Calculations with PBE in VASP 6.6.1 were carried out for 9 crystals that contain silver, and the resulting density and elastic constant C12 are tabulated below.

| crystal | structure | density (g/cm³) | C12 (GPa) |
|---|---|---|---|
| Cs2GaAgCl6 | P-3m1 | 3.408 | 6.63 |
| KAgSiF6 | F-43m | 3.266 | 29.86 |
| AgSbS2 | R3m | 5.063 | 34.71 |
| Ag2SnAs2S6 | P-3 | 4.171 | 35.88 |
| LiAgS | half-Heusler | 4.499 | 38.61 |
| InAg3 | P-6m2 | 9.322 | 62.03 |
| Ga2AgAu | Heusler | 10.177 | 74.26 |
| InAgAu3 | P3m1 | 12.854 | 101.65 |
| ScAg2Au | Heusler | 10.253 | 104.31 |

If the crystals are compared pairwise, the one with the higher density mostly also has the higher elastic constant C12. The trend does not hold for Cs2GaAgCl6 and KAgSiF6: although Cs2GaAgCl6 has the higher density of the two (3.408 g/cm³ against 3.266 g/cm³), its elastic constant C12 of 6.63 GPa is lower than the 29.86 GPa of KAgSiF6.

The table may be divided into the 3 crystals that contain gold and the others. The mean density is 11.095 g/cm³ in the first group and 4.955 g/cm³ in the second. Of the crystals listed, InAgAu3 has the highest density (12.854 g/cm³), while KAgSiF6 has the lowest density (3.266 g/cm³). It should be kept in mind that such calculations cannot establish whether every crystal listed can be made. Some are known only on paper.